Using GPAW 26.7.0 with PBE, we computed the density of states near the Fermi level and mean nearest-neighbour distance of 14 crystals that contain gallium, and the table reports the results.

| crystal | structure | DOS within 0.2 eV of the Fermi level (states/eV per atom) | mean nearest-neighbour distance (Å) |
|---|---|---|---|
| NbGaTe2 | P-3m1 | 0.36 | 2.92 |
| KGaBr3 | R3c | 0.20 | 2.87 |
| GaSb | rock salt | 0.59 | 2.90 |
| Zr2Al3Ga3 | P-4m2 | 0.47 | 2.90 |
| AlGaCo2 | P4/mmm | 0.53 | 2.49 |
| GaAuTe2 | P4/nmm | 0.42 | 2.89 |
| GaCuAg5Sn | Pmm2 | 0.27 | 2.84 |
| GaCo | CsCl type | 0.62 | 2.50 |
| MnGa2Mo | P2_1/m | 0.58 | 2.59 |
| Ga4AgPt | P4/mmm | 0.38 | 2.64 |
| MnGaCo2 | Heusler | 0.57 | 2.48 |
| AlGa | P-3m1 | 0.40 | 2.89 |
| Ga2Pt | I4/mcm | 0.39 | 2.66 |
| Ga4W | Immm | 0.35 | 2.48 |

For these crystals, knowing the density of states near the Fermi level says little about the mean nearest-neighbour distance. Among these crystals, GaCo has the highest density of states near the Fermi level, 0.62 states/eV per atom, and KGaBr3 the lowest, 0.20 states/eV per atom.